Table: formation energy and elastic constant C11 for crystals of three elements

The table below lists the formation energy and elastic constant C11 of 9 crystals of three elements, all calculated with WC in SIESTA 5.4.2.

```
crystal,structure,formation energy (eV/atom),C11 (GPa)
ScNbB4,P6/mmm,-0.988,618.87
NbWSi,P-62m,-0.475,403.84
BaTiO3,cubic perovskite,-3.386,308.99
LiBeP,P4/nmm,-0.586,180.56
ZnCdO2,P-4m2,-1.281,177.54
Hg2SeS,R-3m,-0.271,120.75
BaPbF6,R-3m,-2.766,85.05
BaTiTe3,P6_3/mmc,-1.148,60.85
Na4HgAs2,R-3m,-0.424,43.76
```

We see no clear connection between the elastic constant C11 and the formation energy here.